This table holds calculated mean nearest-neighbour distance and minimum optical phonon frequency for 12 crystals that contain oxygen. The method is PBE, and the program is the unnamed code.

| crystal | mean nearest-neighbour distance (Å) | min. optical phonon at Γ (cm⁻¹) |
|---|---|---|
| Ca2GaSbO6 (P4/mmm) | 2.08 | −69.35 |
| HfSn3O8 (C2/m) | 2.09 | 91.60 |
| Sr2TiPbO6 (P4/mmm) | 2.16 | −263.66 |
| HgGeSnO (R3m) | 2.28 | −48.14 |
| ZrO2 (Pca2_1) | 2.08 | 116.62 |
| Mg4Sb2O9 (P-3c1) | 2.01 | 86.44 |
| TaNO (P2_1/c) | 2.03 | 124.52 |
| Ca4TaNbAl2O12 (I4/mmm) | 2.05 | −214.92 |
| Li2Ta2PbO7 (I4/mmm) | 2.05 | −58.84 |
| Ca2TaInO6 (P4/mmm) | 2.14 | −165.69 |
| TiTaO4 (P-4m2) | 1.98 | −168.18 |
| Sc2GaInO6 (Cm) | 2.00 | 90.59 |

In this table, mean nearest-neighbour distance and minimum optical phonon frequency show no clear relation. With almost equal mean nearest-neighbour distances, 2.08 Å and 2.09 Å, Ca2GaSbO6 and HfSn3O8 still differ clearly in minimum optical phonon frequency: −69.35 cm⁻¹ against 91.60 cm⁻¹. Any negative value in the table is an imaginary frequency, which shows that the structure is not stable in this form.